Table of Young's modulus, elastic constant C13 and minimum optical phonon frequency: crystals of space group R3

This table holds the Young's modulus, elastic constant C13 and minimum optical phonon frequency of 10 crystals of space group R3. All values were computed in UPET 0.3.1 at the PET-MAD-S 1.6+D3(BJ) level.

```
crystal	Young's modulus (GPa)	C13 (GPa)	min. optical phonon at Γ (cm⁻¹)
TiPbCl6	13.36	7	43.5
Al2Ga3InP6	114.68	37	74.5
Hg3SeS2	33.57	40	18.4
Li2VBiO6	156.59	71	168.1
Li2BiSbO6	216.11	87	175.7
Hf3Si3N8	217.14	89	77.7
Ru4Ge3Pb	173.63	92	91.6
Ru4Ge3Sn	184.66	102	101.7
Si3Ge3N8	339.23	119	176.4
Sc3Ga3WO12	194.96	127	103.3
```

Sorting by Young's modulus roughly sorts by elastic constant C13 as well, in the same direction. Compare Li2BiSbO6 and Ru4Ge3Pb: the Young's modulus is 216.11 GPa for Li2BiSbO6 and 173.63 GPa for Ru4Ge3Pb, while the elastic constant C13 is 87 GPa and 92 GPa. So here the higher Young's modulus goes with the lower elastic constant C13.